**Crystals that contain cadmium: mean nearest-neighbour distance, formation energy and band gap**

For 9 crystals that contain cadmium, the mean nearest-neighbour distance, formation energy and band gap were computed at the PBEsol level in the unnamed code and are listed here.

| crystal | structure | mean nearest-neighbour distance (Å) | formation energy (eV/atom) | band gap (eV) |
|---|---|---|---|---|
| Cs4CdAsP | R3m | 3.09 | -0.38 | 0.65 |
| SrCd2AsP | P4mm | 2.71 | -0.47 | 0.66 |
| LiCd2P2 | I4/mmm | 2.67 | -0.02 | 0.00 |
| Mg2Cd2TeS3 | Cm | 2.51 | -0.90 | 0.96 |
| MgCdSi2As4 | I-4 | 2.42 | -0.20 | 1.11 |
| SrCd2O3 | Cmmm | 2.22 | -1.45 | 0.00 |
| Mg2CdFeO4 | P4/mmm | 2.11 | -1.27 | 0.00 |
| Sr2CdWO6 | I4/m | 2.08 | -2.44 | 3.11 |
| Mg2ZnCd3O6 | Cm | 2.04 | -1.59 | 0.36 |

There was a general trend in the table for the formation energy to be higher when the mean nearest-neighbour distance was larger. Cs4CdAsP and LiCd2P2 went against the tendency. The mean nearest-neighbour distance was larger for Cs4CdAsP (3.09 Å) than for LiCd2P2 (2.67 Å), while the formation energy of Cs4CdAsP (-0.38 eV/atom) was lower than that of LiCd2P2 (-0.02 eV/atom). The mean nearest-neighbour distance was largest for Cs4CdAsP (3.09 Å) and smallest for Mg2ZnCd3O6 (2.04 Å).